## Table of band gaps for crystals that contain gallium

We consider 14 crystals that contain gallium. Their band gaps were calculated with VASP at the mBJ level and are listed below. The crystal structures had been relaxed with PBEsol before these calculations. The mean atomic mass is included for reference. It is derived from the formula, not from the calculations.

| crystal | structure | band gap (eV) | mean atomic mass (u) |
|---|---|---|---|
| Al3GaO6 | R3 | 6.704 | 24.67 |
| ScAl2GaN4 | Pm | 4.388 | 28.08 |
| ScGaN2 | Pna2_1 | 4.231 | 35.67 |
| ZnGa6SiN8 | P-42m | 2.676 | 38.99 |
| AlGaCu2O4 | P312 | 1.784 | 35.97 |
| GaAgO2 | P6_3/mmc | 1.743 | 52.40 |
| AlGaCu2O4 | P-3m1 | 1.730 | 35.97 |
| GaAlAs2 | P3m1 | 1.601 | 61.64 |
| GaInCu2O4 | C2/m | 0.901 | 46.95 |
| Ga2SbAs | P-4m2 | 0.749 | 84.03 |
| Al7GaP4N4 | Pm | 0.438 | 27.41 |
| GaIn2SbAs2 | Imm2 | 0.339 | 95.16 |
| Al2GaSb2As | P3m1 | 0.272 | 73.69 |
| Ti3Ga | P6_3/mmc | 0.000 | 53.33 |

The band gap ranges from 0.000 eV for Ti3Ga to 6.704 eV for Al3GaO6. The band gap and the mean atomic mass tend to move in opposite directions: where the band gap is larger, the mean atomic mass is usually lower. Compare ZnGa6SiN8 with Al7GaP4N4. The band gap is larger for ZnGa6SiN8 (2.676 eV, against 0.438 eV), while the mean atomic mass of ZnGa6SiN8 is higher (38.99 u, against 27.41 u). A further exception is found when Ga2SbAs is compared with Ti3Ga: Ga2SbAs has the larger band gap (0.749 eV against 0.000 eV), yet its mean atomic mass is higher than that of Ti3Ga (84.03 u against 53.33 u). Of the crystals in the table, 3 contain antimony. Their mean band gap is 0.453 eV, and that of the others 2.381 eV.